### Calculated effective electron mass, minimum direct gap and effective hole mass for crystals that contain tellurium

Using VASP 6.6.1 with r2SCAN+D4, the effective electron mass, minimum direct gap and effective hole mass were calculated for 15 crystals that contain tellurium, and the results are collected in the table below.

\begin{tabular}{lrrr}
\hline
crystal & electron mass (mₑ) & minimum direct gap (eV) & hole mass (mₑ) \\
\hline
BiSbTe3 (P2/m) & 0.12 & 0.51 & 0.15 \\
Sb2Te2Se (R3m) & 0.12 & 0.55 & 0.28 \\
Sb2TeSe2 (R-3m) & 0.11 & 0.61 & 0.30 \\
In4TeSeS2 (P3m1) & 0.13 & 0.66 & 0.32 \\
Bi2Te3 (R-3m) & 0.13 & 0.74 & 0.19 \\
Ga4TeSeS2 (P3m1) & 0.20 & 0.87 & 0.27 \\
TeBr2 (rutile) & 0.48 & 1.00 & 1.12 \\
InBiTe3 (R3m) & 0.20 & 1.12 & 0.43 \\
CdTe (zinc blende) & 0.09 & 1.20 & 0.21 \\
La2Te2S (R-3m) & 0.61 & 1.53 & 1.31 \\
BiTeI (P6\_3mc) & 0.35 & 1.56 & 0.81 \\
MgCd2Te2Se (Cm) & 0.14 & 1.57 & 0.32 \\
Al4TeSeS2 (P3m1) & 0.50 & 1.83 & 0.31 \\
MgZn3Te4 (P3m1) & 0.13 & 1.90 & 0.31 \\
K3NaTe2O6 (P-3) & 1.18 & 4.23 & 2.04 \\
\hline
\end{tabular}

The effective hole mass and the effective electron mass seem to follow each other: in most cases, a crystal with a larger effective hole mass also has a larger effective electron mass. An exception is Sb2TeSe2: its effective hole mass is larger than that of Bi2Te3 (0.30 mₑ against 0.19 mₑ), yet its effective electron mass is smaller (0.11 mₑ against 0.13 mₑ). For Al4TeSeS2 0.50 mₑ, Ga4TeSeS2 0.20 mₑ, In4TeSeS2 0.13 mₑ, where only one element is replaced by the next one down its group, the effective electron mass goes down with each step.